This table collects defect formation energy, outward shift of the neighbours and maximum shift of a host atom for 11 point defects in crystals that contain calcium, all obtained from MACE-MPA-0 calculations in MACE 0.3.16.

| crystal | crystal structure | defect | defect formation energy (eV) | mean outward shift of neighbours (Å) | max. shift of a host atom (Å) |
|---|---|---|---|---|---|
| SrCaCu10 | P6/mmm | Ca-on-Cu antisite (site 1 of 3), cell of 36 atoms | 1.4 | 0.154 | 0.186 |
| SrCaAl2O6 | P4/mmm | O vacancy (site 1 of 2), cell of 29 atoms | -0.1 | 0.144 | 0.230 |
| Ca3PI3 | Pm-3m | I vacancy, cell of 27 atoms | 3.2 | -0.062 | 0.118 |
| SrCaCu2O4 | P4/mmm | O vacancy, cell of 31 atoms | 2.4 | 0.021 | 0.170 |
| Ca2AuAs | Immm | As vacancy, −3% biaxial strain in the (110) plane, cell of 31 atoms | 2.2 | -0.045 | 0.145 |
| Ca3BAsO3 | P6_3/mmc | Ca vacancy (6-fold site), cell of 47 atoms | 2.1 | 0.113 | 0.253 |
| Ca3LaSi8 | P-4m2 | Si vacancy (site 1 of 4), cell of 23 atoms | 0.3 | -0.092 | 0.141 |
| CaCdBi4O12 | Pm | O vacancy (site 6 of 8), cell of 35 atoms | 0.9 | 0.112 | 0.573 |
| CaZn2Sb2 | P-3m1 | Ca vacancy, cell of 29 atoms | 2.7 | -0.058 | 0.089 |
| SrCaRu2O6 | Amm2 | O vacancy (site 4 of 4), cell of 29 atoms | 3.6 | -0.043 | 0.183 |
| CaBe2As2 | P-3m1 | As vacancy, cell of 44 atoms | 3.5 | 0.278 | 0.304 |

The outward shift of the neighbours and the maximum shift of a host atom tend to rise together. Where the outward shift of the neighbours is larger, the maximum shift of a host atom is mostly larger. The Ca-on-Cu antisite in SrCaCu10 departs from the tendency relative to the O vacancy in CaCdBi4O12: a larger outward shift of the neighbours (0.154 Å against 0.112 Å) with a smaller maximum shift of a host atom (0.186 Å against 0.573 Å). Mean maximum shift of a host atom: 0.282 Å for the 5 crystals that contain oxygen, 0.164 Å for the rest. With an outward shift of the neighbours of 0.113 Å for the Ca vacancy in Ca3BAsO3 and 0.112 Å for the O vacancy in CaCdBi4O12, the two are almost equal in outward shift of the neighbours. Their maximum shift of a host atom, at 0.253 Å and 0.573 Å, is not. The defects are neutral. Their energies are for atoms exchanged with the pure elements.